## Comparison of point defects in crystals that contain copper by calculated density of states near the Fermi level and maximum atomic spin moment

The density of states near the Fermi level and maximum atomic spin moment of 6 point defects in crystals that contain copper are listed in the table below. All values were calculated with PBE in CP2K.

```
crystal,crystal structure,defect,DOS within 0.4 eV of the Fermi level (states/eV per atom),max. spin moment of an atom (μB)
Al5CuWMo,P4/mmm,"Mn-doped, cell of 32 atoms",0.221,2.2
Al4CuRu,P4/nmm,"Mn-doped, cell of 24 atoms",0.491,3.0
Cr2CuS4,spinel,"Li-doped, cell of 28 atoms",0.395,3.1
Cr2CuSe4,spinel,"Al-doped, cell of 28 atoms",0.240,3.4
Ni4CuAgSn2,R-3m,25% Mn,0.618,4.0
MnCuAs,Pnma,"Cu-on-As antisite, cell of 24 atoms",0.541,4.1
```

A broad positive relation between maximum atomic spin moment and density of states near the Fermi level is seen: the crystals with a larger maximum atomic spin moment mostly show a higher density of states near the Fermi level. Counter to the trend, Al-doped Cr2CuSe4 shows a density of states near the Fermi level of 0.240 states/eV per atom, which is lower than the 0.491 states/eV per atom found for Mn-doped Al4CuRu, even though Al-doped Cr2CuSe4 has the larger maximum atomic spin moment (3.4 μB against 3.0 μB). The maximum atomic spin moment is largest for the Cu-on-As antisite in MnCuAs (4.1 μB) and smallest for Mn-doped Al5CuWMo (2.2 μB).